## The Debye temperature and elastic constant C13 of crystals that contain antimony

My calculations with MACE-MPA-0 in MACE gave the Debye temperature and elastic constant C13 of the 15 crystals that contain antimony shown in the table. The mean atomic mass follows from the formula of each crystal and was not obtained from the calculations.

| crystal | structure | elastic Debye temperature (K) | mean atomic mass (u) | C13 (GPa) |
|---|---|---|---|---|
| B5Sb2AsP2 | R3m | 469.0 | 43.4 | 95.30 |
| CoCu3Sb2 | P4mm | 262.2 | 82.2 | 90.97 |
| PdSb | NiAs type | 214.1 | 114.1 | 70.71 |
| PrPd2Sb2 | I4/mmm | 190.6 | 119.5 | 67.59 |
| In5SbP4 | I-4 | 250.8 | 82.0 | 51.08 |
| Al7Sb3P4 | R3m | 352.5 | 48.4 | 47.47 |
| HoScSb2 | R-3m | 262.1 | 113.4 | 44.97 |
| Al4Sb2AsP | R3m | 312.6 | 57.2 | 41.96 |
| Ga3SbP2 | P3m1 | 305.9 | 65.5 | 40.79 |
| Hf3Sb2S3 | P-62m | 246.8 | 109.4 | 40.34 |
| Ga4GeSb2Te | I-42m | 229.8 | 90.3 | 37.83 |
| AlGa5SbAs5 | P3m1 | 281.5 | 72.7 | 32.58 |
| Ga4In4Sb3As5 | P3m1 | 226.8 | 92.4 | 27.16 |
| Al2Ga3InSb6 | P3m1 | 230.7 | 92.4 | 26.65 |
| GeSb7 | R3m | 138.2 | 115.6 | 24.95 |

Of all the crystals in the table, B5Sb2AsP2 has the highest Debye temperature (469.0 K) and GeSb7 the lowest (138.2 K). The mean atomic mass and the Debye temperature mostly move in opposite directions: when the mean atomic mass is higher, the Debye temperature is usually lower. I noticed at least one case that does not fit. With 113.4 u, the mean atomic mass of HoScSb2 is higher than the 90.3 u of Ga4GeSb2Te, but the Debye temperature of HoScSb2 is higher, at 262.1 K against 229.8 K.